The band gap, volume per atom and effective hole mass given here for 7 crystals that contain oxygen are results of LDA calculations run in SIESTA 5.4.2. The mean atomic mass is not a result of the calculations but follows from the formula.

```
crystal	structure	band gap (eV)	mean atomic mass (u)	volume per atom (Å³)	hole mass (mₑ)
TiSnPb2O6	P4/mmm	1.8	67.7	12.635	0.5
WO3	P6/mmm	0.4	58.0	14.812	1.8
Zn3GaInO6	R3m	1.2	43.3	11.463	1.0
Al2CO	I-42d	1.8	20.5	11.025	1.3
KMgBO3	P6_3/mmc	4.2	20.4	10.647	1.2
MgO	rock salt	4.8	20.2	9.174	0.8
LiHO	P4/nmm	4.2	8.0	7.950	1.6
```

Of all entries, MgO has the largest band gap (4.8 eV) and WO3 the smallest band gap (0.4 eV). Crystals with a larger volume per atom tend to have a smaller band gap. Compared with Zn3GaInO6, TiSnPb2O6 goes against the tendency. Its volume per atom is larger (12.635 Å³ against 11.463 Å³), but its band gap is larger (1.8 eV against 1.2 eV).